For 16 crystals that contain boron I ran PBE calculations in VASP to get the density and volume per atom. The values are in the table. The mean atomic mass is not a result of the calculations. It follows from the formula.

| crystal | structure | density (g/cm³) | mean atomic mass (u) | volume per atom (Å³) |
|---|---|---|---|---|
| Na3GeBH2 | P4/mmm | 1.92 | 22.1 | 19.1 |
| Be3B2 | P-3m1 | 2.17 | 9.7 | 7.4 |
| GeB2C3 | P6/mmm | 2.21 | 21.7 | 16.3 |
| BF | CsCl type | 2.26 | 14.9 | 11.0 |
| B3F2 | P4mm | 2.35 | 14.1 | 10.0 |
| SiB4C | P6/mmm | 2.92 | 13.9 | 7.9 |
| Ba7B | Fm-3m | 2.96 | 121.5 | 68.1 |
| Al5Ga4In2BP12 | P1 | 3.42 | 42.7 | 20.8 |
| B2SbN | P6/mmm | 4.15 | 39.3 | 15.8 |
| ZrB2 | fluorite | 4.55 | 37.6 | 13.7 |
| Zr2TiB2 | I4/mmm | 4.94 | 50.4 | 16.9 |
| ZrB2 | Pmmn | 5.23 | 37.6 | 11.9 |
| AlIn2B2As | P-4m2 | 5.41 | 58.9 | 18.1 |
| Ga3BAs2 | Immm | 5.64 | 61.6 | 18.1 |
| WSi4B | P6/mmm | 6.35 | 51.2 | 13.4 |
| Nb3B5 | P4mm | 6.66 | 41.6 | 10.4 |

I see a tendency for the volume per atom to be larger where the mean atomic mass is higher. I note WSi4B as an exception. Against Na3GeBH2, it has the higher mean atomic mass (51.2 u against 22.1 u), while its volume per atom is smaller (13.4 Å³ against 19.1 Å³). Nb3B5 and GeB2C3 also go against the trend. Nb3B5 has the higher mean atomic mass of the two (41.6 u against 21.7 u), but its volume per atom is smaller than that of GeB2C3 (10.4 Å³ against 16.3 Å³). Ba7B has the largest volume per atom in the table (68.1 Å³), and Be3B2 has the smallest volume per atom (7.4 Å³).